### Computed formation energy and volume per atom across crystals of space group Pm

For 11 crystals of space group Pm, we calculated the formation energy and volume per atom with rev-vdW-DF2 as implemented in VASP 6.6.1.

| crystal | formation energy (eV/atom) | volume per atom (Å³) |
|---|---|---|
| CrMo3O12 | -1.97 | 12.51 |
| ZrSn3S8 | -0.78 | 23.07 |
| WMoSe3S | -0.71 | 19.91 |
| ZrMoTe3Se | -0.57 | 26.50 |
| W3MoTe4S4 | -0.50 | 21.72 |
| WMo3Te5S3 | -0.47 | 22.98 |
| WTeS | -0.46 | 21.90 |
| Zr2W2Te7Se | -0.42 | 26.94 |
| Ta3WTe7S | -0.32 | 25.40 |
| Pt4Te6SeS | -0.26 | 23.99 |
| GeSn2Pb | 0.15 | 34.42 |

Of all crystals listed, GeSn2Pb has the largest volume per atom (34.42 Å³), while CrMo3O12 has the smallest volume per atom (12.51 Å³). Crystals with a larger volume per atom tend to have a higher formation energy as well.

The tendency does not hold for ZrSn3S8 and W3MoTe4S4. Although ZrSn3S8 has a larger volume per atom, 23.07 Å³ compared with 21.72 Å³, its formation energy of -0.78 eV/atom is lower than the -0.50 eV/atom of W3MoTe4S4. Averaged over the 5 crystals that contain molybdenum, the volume per atom is 20.72 Å³, against 25.95 Å³ for the rest.